## Calculated distance to the site's neighbours and density of states near the Fermi level of point defects in crystals that contain carbon

Below, 9 point defects in crystals that contain carbon are compared by their distance to the site's neighbours and density of states near the Fermi level. Every entry is a calculated result, obtained with PBE in GPAW.

| crystal | crystal structure | defect | mean distance to neighbours (Å) | DOS within 0.4 eV of the Fermi level (states/eV per atom) |
|---|---|---|---|---|
| HfTaNbC3 | I4mm | 6.67% B | 2.2909 | 0.32 |
| Si3Ge5C2 | Cm | 20% Sb | 2.6561 | 0.20 |
| ZrNbC2 | R-3m | 25% Sc | 2.3245 | 0.30 |
| Si2GeC | Pmn2_1 | 25% B | 2.0042 | 0.10 |
| Si4GeC3 | Cmm2 | Sb-doped, −3% biaxial strain in the (110) plane, cell of 32 atoms | 2.3455 | 0.10 |
| ZrTaC2 | R-3m | Hf-doped, cell of 28 atoms | 2.3188 | 0.28 |
| ZrTa5C6 | P-3m1 | 20% Sc | 2.3227 | 0.27 |
| YCI | – | 12.5% Cl, sheet | 1.8858 | 0.28 |
| Ti3NbAl2C2 | P3m1 | 12.5% Ge | 2.3547 | 0.42 |

With distances to the site's neighbours of 2.3455 Å and 2.3227 Å, Sb-doped Si4GeC3 and ZrTa5C6 with 20% Sc are close in distance to the site's neighbours. In density of states near the Fermi level they are far apart, at 0.10 states/eV per atom and 0.27 states/eV per atom. There is no discernible relation between the distance to the site's neighbours and the density of states near the Fermi level in these data.